## Calculated density, band gap and mean nearest-neighbour distance for crystals that contain calcium

r2SCAN calculations in the unnamed code gave the density, band gap and mean nearest-neighbour distance listed here for 12 crystals that contain calcium. The mean atomic mass column is derived from the formula, not computed. Calculations of this kind do not show whether all of these crystals can be made, and some exist only on paper.

| crystal | mean atomic mass (u) | density (g/cm³) | band gap (eV) | mean nearest-neighbour distance (Å) |
|---|---|---|---|---|
| Ca2CuCl2O2 (I4/mmm) | 35.2 | 3.63 | 0.00 | 2.32 |
| CaF2 (Pnma) | 26.0 | 3.52 | 8.73 | 2.31 |
| CaCuO2 (P4/mmm) | 33.9 | 4.84 | 0.00 | 2.06 |
| CaO (rock salt) | 28.0 | 3.38 | 4.20 | 2.40 |
| Ca2C (antifluorite) | 30.7 | 2.50 | 0.41 | 2.71 |
| Ca3V2O7 (I4/mmm) | 27.8 | 4.08 | 0.00 | 2.01 |
| Sr2CaV2O7 (Amm2) | 35.8 | 4.96 | 0.00 | 2.06 |
| CaGeO3 (cubic perovskite) | 32.1 | 5.13 | 1.71 | 2.02 |
| CaF2 (Pnnm) | 26.0 | 2.73 | 7.60 | 2.25 |
| CaMgC2O6 (R-3) | 18.4 | 2.88 | 5.87 | 1.47 |
| CaF2 (P6_3/mmc) | 26.0 | 3.60 | 6.94 | 2.36 |
| CaTiO3 (I4/mcm) | 27.2 | 4.04 | 2.74 | 2.04 |

The band gap averages 7.76 eV among the 3 crystals that contain fluorine and 1.66 eV among the rest. A larger band gap tends to go with a lower mean atomic mass. Compare CaGeO3 and Ca3V2O7: the band gap of CaGeO3 is larger (1.71 eV against 0.00 eV), but its mean atomic mass is higher (32.1 u against 27.8 u).